**Films with (11-20) faces: mean nearest-neighbour distance, density of states near the Fermi level and work function**

Ran 17 films with (11-20) faces in VASP with PBEsol. The table lists the resulting mean nearest-neighbour distance, density of states near the Fermi level and work function.

| crystal | crystal structure | film | mean nearest-neighbour distance (Å) | DOS within 0.2 eV of the Fermi level (states/eV per atom) | work function (eV) |
|---|---|---|---|---|---|
| Si2GeC(11-20) | R3m | 7.0 Å | 1.9956 | 0.2 | 4.68 |
| NaMoSO(11-20) | R3m | 6.1 Å | 2.1499 | 0.2 | 3.09 |
| Ag6Au(11-20) | R-3 | 11.4 Å | 2.7960 | 0.3 | 4.35 |
| Sr2AgPtAs2(11-20) | P-6m2 | 4.3 Å | 2.6398 | 0.3 | 3.49 |
| Bi(11-20) | R-3m | 4.5 Å | 3.0273 | 0.4 | 4.04 |
| ScB2(11-20) | P6/mmm | 7.8 Å | 1.9601 | 0.4 | 3.73 |
| WMoB4(11-20) | R3m | 6.0 Å | 1.8799 | 0.4 | 4.92 |
| SnC(11-20) | P3m1 | 5.3 Å | 1.8817 | 0.4 | 4.38 |
| TiVCN(11-20) | R3m | 7.4 Å | 1.9572 | 0.5 | 3.78 |
| PtSb2(11-20) | P-3m1 | 5.9 Å | 2.6358 | 0.6 | 4.85 |
| Ti7Se2S5(11-20) | – | 11 Å, Se at the surface | 2.4411 | 0.6 | 3.79 |
| TaWC(11-20) | P3m1 | 4.6 Å | 2.0747 | 0.8 | 3.88 |
| La3Ga4Hg2(11-20) | – | 8 Å, Ga at the surface | 2.9983 | 0.9 | 3.83 |
| MgSiAs2(11-20) | P3m1 | 6.0 Å | 2.4019 | 0.9 | 5.13 |
| AuPd(11-20) | WC type | 7.0 Å | 2.6899 | 0.9 | 5.05 |
| FeNiPt(11-20) | P3m1 | 4.0 Å | 2.4106 | 1.1 | 4.83 |
| SrLa(11-20) | – | 8 Å, Sr at the surface | 3.5521 | 1.9 | 2.66 |

Density of states near the Fermi level shows no clear dependence on work function in these rows. WMoB4(11-20) and FeNiPt(11-20) barely differ in work function (4.92 eV, 4.83 eV). In density of states near the Fermi level they are well apart (0.4 states/eV per atom, 1.1 states/eV per atom).